Listed below are the work function, mean nearest-neighbour distance and surface energy of 7 films that contain zinc. All values were calculated with r2SCAN in the unnamed code.

```json
[
  {"crystal": "Th3LaZn2(110)", "crystal structure": "Fmm2", "film": "9.7 Å", "work function (eV)": 3.231, "mean nearest-neighbour distance (Å)": 2.98, "surface energy (J/m²)": 1.12},
  {"crystal": "Zn2Ag(10-10)", "crystal structure": "P6_3/mmc", "film": "13.1 Å", "work function (eV)": 4.315, "mean nearest-neighbour distance (Å)": 2.59, "surface energy (J/m²)": 1.01},
  {"crystal": "ZnGaCuIr(100)", "crystal structure": "I-4m2", "film": "5.7 Å", "work function (eV)": 4.637, "mean nearest-neighbour distance (Å)": 2.55, "surface energy (J/m²)": 1.64},
  {"crystal": "LaMg2Zn2(100)", "crystal structure": "I4/mmm", "film": "6.5 Å", "work function (eV)": 3.291, "mean nearest-neighbour distance (Å)": 2.74, "surface energy (J/m²)": 1.00},
  {"crystal": "Zn5Au(10-10)", "crystal structure": "P-62m", "film": "4.1 Å", "work function (eV)": 4.111, "mean nearest-neighbour distance (Å)": 2.56, "surface energy (J/m²)": 1.04},
  {"crystal": "Zn3Ru(100)", "crystal structure": "I4/mmm", "film": "3.7 Å", "work function (eV)": 3.836, "mean nearest-neighbour distance (Å)": 2.48, "surface energy (J/m²)": 1.64},
  {"crystal": "Zr6ZnSb2(10-10)", "crystal structure": "P-62m", "film": "6.6 Å", "work function (eV)": 3.677, "mean nearest-neighbour distance (Å)": 2.82, "surface energy (J/m²)": 1.70}
]
```

A larger mean nearest-neighbour distance mostly goes with a smaller work function. Zn2Ag(10-10) runs against this tendency: its mean nearest-neighbour distance is larger than that of Zn3Ru(100) (2.59 Å vs. 2.48 Å), but its work function is larger (4.315 eV vs. 3.836 eV). Of all entries, ZnGaCuIr(100) has the largest work function and Th3LaZn2(110) the smallest work function, with 4.637 eV and 3.231 eV.